This data set contains 7 crystals of the CsCl type. For each, UPET 0.3.1 with PET-OMAD-S provides the calculated linear thermal expansion coefficient at 300 K, elastic constant C11, heat capacity at 300 K and entropy at 298 K.

```
crystal	linear thermal expansion at 300 K (×10⁻⁶/K)	C11 (GPa)	isobaric heat capacity at 300 K (J/(K·mol of atoms))	entropy at 298 K (J/(K·mol of atoms))
ZrOs	6.39	349	24	33.22
HfOs	6.39	378	24	36.16
MnSi	9.48	319	22	20.66
TiOs	7.00	407	23	28.70
YAl	13.65	81	24	32.55
LiHg	38.96	46	24	39.39
TiRu	7.78	396	23	26.74
```

TiOs has the highest elastic constant C11 in the table, at 407 GPa, and LiHg has the lowest, at 46 GPa. In most cases, a crystal whose linear thermal expansion coefficient at 300 K is larger has a lower elastic constant C11. TiRu breaks the pattern relative to ZrOs. Its linear thermal expansion coefficient at 300 K is larger (7.78 ×10⁻⁶/K against 6.39 ×10⁻⁶/K), while its elastic constant C11 is higher (396 GPa against 349 GPa). For the 3 crystals that contain osmium, the elastic constant C11 averages 378 GPa, compared with 210 GPa for the rest.